The maximum zone-centre phonon frequency without LO shift, mean nearest-neighbour distance, Young's modulus and bulk modulus of 13 crystals that contain platinum were calculated with SevenNet-l3i5 in SevenNet 0.13.0, and the results are collected in the following table.

| crystal | max. phonon at Γ, no LO shift (cm⁻¹) | mean nearest-neighbour distance (Å) | Young's modulus (GPa) | bulk modulus (GPa) |
|---|---|---|---|---|
| Pt4Bi7Sb (R3) | 147.6 | 2.782 | 41 | 87.5 |
| ThPtSn (half-Heusler) | 137.7 | 2.954 | 68 | 99.0 |
| NiPtSn2 (Pnnm) | 224.3 | 2.656 | 79 | 118.2 |
| InCuAgPt (Pmmm) | 173.7 | 2.806 | 76 | 126.0 |
| Co2PtSi6 (Immm) | 370.5 | 2.335 | 85 | 151.9 |
| NiPtSi (half-Heusler) | 269.5 | 2.397 | 97 | 164.1 |
| PdPtIr2Si4 (Pm) | 393.8 | 2.419 | 98 | 165.6 |
| Ti2Ni3PtSi2 (Pm) | 357.0 | 2.443 | 128 | 173.7 |
| Hf2NiPtSi2 (P2_1/m) | 352.3 | 2.495 | 160 | 179.4 |
| Ni3Pd2PtSi2 (Pm) | 359.4 | 2.355 | 133 | 180.3 |
| CoNiCuPt (Pmmm) | 247.9 | 2.577 | 198 | 208.3 |
| Fe6CoPt (P4/mmm) | 284.9 | 2.488 | 161 | 242.3 |
| PtRu5 (R32) | 225.9 | 2.675 | 198 | 287.0 |

A larger mean nearest-neighbour distance is, for most entries, accompanied by a lower maximum zone-centre phonon frequency without LO shift. PdPtIr2Si4 and Ni3Pd2PtSi2 run counter to this tendency. With 2.419 Å, PdPtIr2Si4 has a larger mean nearest-neighbour distance than Ni3Pd2PtSi2 with 2.355 Å, but a higher maximum zone-centre phonon frequency without LO shift: 393.8 cm⁻¹ compared with 359.4 cm⁻¹. Ti2Ni3PtSi2 and NiPtSi form another such case. With 2.443 Å, Ti2Ni3PtSi2 has a larger mean nearest-neighbour distance than NiPtSi with 2.397 Å, but its maximum zone-centre phonon frequency without LO shift is higher, at 357.0 cm⁻¹ against 269.5 cm⁻¹. The mean maximum zone-centre phonon frequency without LO shift is 350.4 cm⁻¹ for the 6 crystals that contain silicon and 206.0 cm⁻¹ for all other crystals in the table. The highest maximum zone-centre phonon frequency without LO shift in the table belongs to PdPtIr2Si4 (393.8 cm⁻¹), the lowest maximum zone-centre phonon frequency without LO shift to ThPtSn (137.7 cm⁻¹). NiPtSi and PdPtIr2Si4 have nearly the same mean nearest-neighbour distance (2.397 Å and 2.419 Å) but clearly different maximum zone-centre phonon frequencies without LO shift (269.5 cm⁻¹ and 393.8 cm⁻¹). Not all of these crystals are necessarily makeable, and calculations of this kind do not decide the matter. Some exist only on paper.